The table lists band gap and effective hole mass for 6 crystals of space group Cmmm, calculated with AM05 in VASP 6.6.1. Structures were relaxed beforehand with PBE.

| crystal | band gap (eV) | hole mass (mₑ) |
|---|---|---|
| Ge2Sn3O10 | 0.7 | 1.47 |
| Zr2Sn3O10 | 2.2 | 1.82 |
| Hf2Sn3O10 | 2.1 | 1.71 |
| TiSiO4 | 1.0 | 1.90 |
| La2YAl3O9 | 3.2 | 0.86 |
| SiSn3O8 | 1.1 | 1.54 |

At the top of the band gap range is La2YAl3O9 with 3.2 eV. At the bottom is Ge2Sn3O10 with 0.7 eV. Band gap and effective hole mass show no clear relation in this table.